This file holds effective hole mass and minimum direct gap for 10 crystals of three elements. The values come from LDA calculations run in PySCF 2.15.1. The structures used here come from an earlier relaxation with rev-vdW-DF2.

| crystal | hole mass (mₑ) | minimum direct gap (eV) |
|---|---|---|
| GeSnS2 (Pmn2_1) | 0.298 | 1.10 |
| BaSnCl4 (R-3m) | 2.062 | 3.67 |
| MgSnS2 (P4mm) | 0.691 | 1.00 |
| Ge2SeS (Pmn2_1) | 0.294 | 1.00 |
| GeBi4Te7 (P-3m1) | 0.069 | 0.36 |
| B2SeC (R3m) | 0.367 | 2.83 |
| CaSnCl4 (P4/nmm) | 1.436 | 3.01 |
| SnPbBr4 (P2/m) | 0.885 | 2.04 |
| Ge2TeS (R3m) | 0.219 | 0.58 |
| PtBrCl (Cc) | 1.336 | 0.81 |

BaSnCl4 has the largest effective hole mass in the table, 2.062 mₑ. GeBi4Te7 has the smallest effective hole mass, 0.069 mₑ. The table shows a trend. Where the minimum direct gap is larger, the effective hole mass is mostly larger. Compare GeSnS2 and PtBrCl. GeSnS2 has the larger minimum direct gap, 1.10 eV against 0.81 eV. But its effective hole mass is smaller, 0.298 mₑ against 1.336 mₑ. The 3 crystals that contain chlorine have a mean effective hole mass of 1.611 mₑ. The others have a mean of 0.403 mₑ.